The table below lists the Debye temperature and minimum optical phonon frequency of 11 crystals that contain tellurium. All values were calculated with PET-OMAD-S in UPET.

| crystal | elastic Debye temperature (K) | min. optical phonon at Γ (cm⁻¹) |
|---|---|---|
| Mg2Hg2Te2SeS (Pmm2) | 154.0 | 15.5 |
| MgZn5Te6 (Pmm2) | 211.4 | 33.8 |
| FeTe2 (Pa-3) | 364.8 | 94.3 |
| InCuTe2 (I-42d) | 186.9 | 46.4 |
| In3BiTe4Se2 (Imm2) | 150.0 | 25.2 |
| MgZnHgTe3 (Imm2) | 162.3 | 22.6 |
| Hg5Te4S (Imm2) | 132.7 | 13.0 |
| SnPb4Te2Se3 (Cm) | 168.7 | 26.6 |
| AgBiTe2 (R-3m) | 161.2 | 65.2 |
| MgPb4Te2Se3 (R3m) | 186.0 | 32.3 |
| GaAgTe2 (I-42d) | 183.0 | 31.8 |

The crystal with the highest Debye temperature is FeTe2 (364.8 K), and the one with the lowest Debye temperature is Hg5Te4S (132.7 K). The Debye temperature and the minimum optical phonon frequency tend to go together here. In most cases, a crystal whose Debye temperature is higher also has a minimum optical phonon frequency that is higher, although there can be exceptions. One exception is given by MgPb4Te2Se3 and AgBiTe2, with values of Debye temperature of 186.0 K and 161.2 K and values of minimum optical phonon frequency of 32.3 cm⁻¹ and 65.2 cm⁻¹. Here the crystal with the higher Debye temperature, MgPb4Te2Se3, has the lower minimum optical phonon frequency. It is instructive to compare MgZnHgTe3 with AgBiTe2. Their Debye temperature is almost the same (162.3 K and 161.2 K), yet the minimum optical phonon frequency is 22.6 cm⁻¹ for MgZnHgTe3 and 65.2 cm⁻¹ for AgBiTe2.